### Crystals of space group Imm2: calculated density and mean nearest-neighbour distance

We calculated the density and mean nearest-neighbour distance of 17 crystals of space group Imm2 with PET-MAD-S 1.6 in UPET, and the table collects the results. The formula alone fixes the mean atomic mass, so this column is not a calculated result.

| crystal | mean atomic mass (u) | density (g/cm³) | mean nearest-neighbour distance (Å) |
|---|---|---|---|
| Ga5SbP4 | 59.4 | 4.5 | 2.3851 |
| Ti3MoN2 | 44.6 | 6.0 | 2.0285 |
| Ga5Sb2As3 | 81.7 | 5.4 | 2.4913 |
| Zn2CdS3 | 56.6 | 4.4 | 2.3659 |
| Zn2CdO3 | 48.5 | 6.2 | 2.0020 |
| GaIn2AsP2 | 72.7 | 4.9 | 2.4449 |
| HfReTe2S2 | 114.0 | 7.7 | 2.5315 |
| Al2InSb3 | 89.0 | 4.7 | 2.6912 |
| Ca2MgZnPd | 55.3 | 3.9 | 2.8436 |
| B5Sb3N2 | 44.7 | 5.9 | 1.8265 |
| Zr3HfNbC3N2 | 60.9 | 8.2 | 2.2692 |
| Zn2CdSe3 | 80.0 | 5.4 | 2.4843 |
| InSbTe2Se | 114.2 | 6.5 | 3.0091 |
| RbLiGe2 | 59.4 | 2.4 | 2.6990 |
| Si4SnC5 | 29.1 | 4.2 | 1.9089 |
| NaLiC2 | 13.5 | 1.5 | 1.8283 |
| Hf3Ge3N8 | 61.8 | 8.7 | 1.9587 |

A larger mean nearest-neighbour distance tends to go with a higher mean atomic mass in this table. The tendency does not hold for Ca2MgZnPd and GaIn2AsP2. Although Ca2MgZnPd has the larger mean nearest-neighbour distance, 2.8436 Å compared with 2.4449 Å, its mean atomic mass of 55.3 u is lower than the 72.7 u of GaIn2AsP2.